**Computed band gaps for crystals that contain tungsten**

The following table summarizes the band gaps of 13 crystals that contain tungsten, as calculated with GPAW at the HSE06@PBE level. The atomic positions and cell parameters had been optimized with PBE+D3(BJ) before these calculations were performed. The mean atomic mass was obtained from the formula and not from the calculations.

```
crystal	structure	band gap (eV)	mean atomic mass (u)
WMoTeS3	Pmn2_1	1.08	84
WMoSe4	P-6m2	1.20	99
WMo3TeS7	P3m1	0.85	69
WMoS4	Pmmn	1.30	68
W2TeSe3	Pmc2_1	1.19	122
W2Mo2Se3S5	P3m1	1.01	80
W4Se3S5	Pm	1.30	94
Au2WS4	P-42m	1.30	101
W2MoS6	Cm	1.36	73
WMoO4	P-6m2	1.22	57
WMoS4	P-6m2	1.29	68
WMo3Se4S4	Pm	1.18	76
W2TeS3	Pmc2_1	1.18	99
```

The band gap ranges from 0.85 eV for WMo3TeS7 to 1.36 eV for W2MoS6. No clear relation between the band gap and the mean atomic mass is apparent in this table.

A mean band gap of 1.07 eV is obtained for the 4 crystals that contain tellurium, and one of 1.24 eV for the remaining crystals. Nearly the same band gap is calculated for W2TeSe3 (1.19 eV) and WMo3Se4S4 (1.18 eV), while the values of the mean atomic mass, 122 u and 76 u, are clearly different. No monotonic trend in the band gap is observed down the group in the series WMoO4 1.22 eV, WMoS4 (P-6m2) 1.29 eV, WMoSe4 1.20 eV.